## Tungsten-doped crystals: substitution energy, change in volume per atom and distance to the site's neighbours

We calculated substitution energy, change in volume per atom and distance to the site's neighbours for 12 tungsten-doped crystals. The method was PBEsol. The program was the unnamed code. The results are listed below.

```json
[
  {"crystal": "ThReB4", "crystal structure": "Cmmm", "defect": "W-doped, cell of 24 atoms", "substitution energy (eV)": 0.2, "change in volume (%)": 0.55, "mean distance to neighbours (Å)": 2.42},
  {"crystal": "MoN", "crystal structure": "P6_3/mmc", "defect": "W-doped, −0.8% biaxial strain in the (0001) plane, cell of 32 atoms", "substitution energy (eV)": 0.2, "change in volume (%)": 0.10, "mean distance to neighbours (Å)": 2.11},
  {"crystal": "AlRu", "crystal structure": "CsCl type", "defect": "W-doped, cell of 32 atoms", "substitution energy (eV)": 0.3, "change in volume (%)": 0.73, "mean distance to neighbours (Å)": 2.59},
  {"crystal": "MoSi2", "crystal structure": "I4/mmm", "defect": "W-doped, cell of 27 atoms", "substitution energy (eV)": 0.5, "change in volume (%)": 0.09, "mean distance to neighbours (Å)": 2.61},
  {"crystal": "MoAs", "crystal structure": "P6_3/mmc", "defect": "W-doped, cell of 32 atoms", "substitution energy (eV)": 0.7, "change in volume (%)": 0.05, "mean distance to neighbours (Å)": 2.54},
  {"crystal": "Sc6InCd", "crystal structure": "P-6m2", "defect": "W-doped, cell of 24 atoms", "substitution energy (eV)": 1.1, "change in volume (%)": -2.10, "mean distance to neighbours (Å)": 3.05},
  {"crystal": "VB2", "crystal structure": "P6/mmm", "defect": "W-doped, cell of 24 atoms", "substitution energy (eV)": 1.8, "change in volume (%)": 1.82, "mean distance to neighbours (Å)": 2.32},
  {"crystal": "Ba2Nb5O9", "crystal structure": "P4/mmm", "defect": "W-doped, cell of 32 atoms", "substitution energy (eV)": 1.9, "change in volume (%)": -0.66, "mean distance to neighbours (Å)": 2.06},
  {"crystal": "Hf3P2", "crystal structure": "Pnma", "defect": "W-doped, cell of 40 atoms", "substitution energy (eV)": 2.0, "change in volume (%)": -0.96, "mean distance to neighbours (Å)": 2.62},
  {"crystal": "ScAl", "crystal structure": "CsCl type", "defect": "W-doped, cell of 32 atoms", "substitution energy (eV)": 2.1, "change in volume (%)": -1.13, "mean distance to neighbours (Å)": 2.82},
  {"crystal": "InAs", "crystal structure": "zinc blende", "defect": "W-doped, cell of 32 atoms", "substitution energy (eV)": 3.3, "change in volume (%)": -0.90, "mean distance to neighbours (Å)": 2.43},
  {"crystal": "PbTe", "crystal structure": "rock salt", "defect": "W-doped, cell of 32 atoms", "substitution energy (eV)": 4.1, "change in volume (%)": -1.99, "mean distance to neighbours (Å)": 2.83}
]
```

Where the distance to the site's neighbours is larger, the change in volume per atom is usually smaller. W-doped AlRu and W-doped Ba2Nb5O9 run against this tendency. The distance to the site's neighbours of W-doped AlRu is larger, at 2.59 Å against 2.06 Å. Yet its change in volume per atom is larger, at 0.73 % against -0.66 %.

Each defect energy assumes exchange of atoms with the pure elements. No charged defects are considered.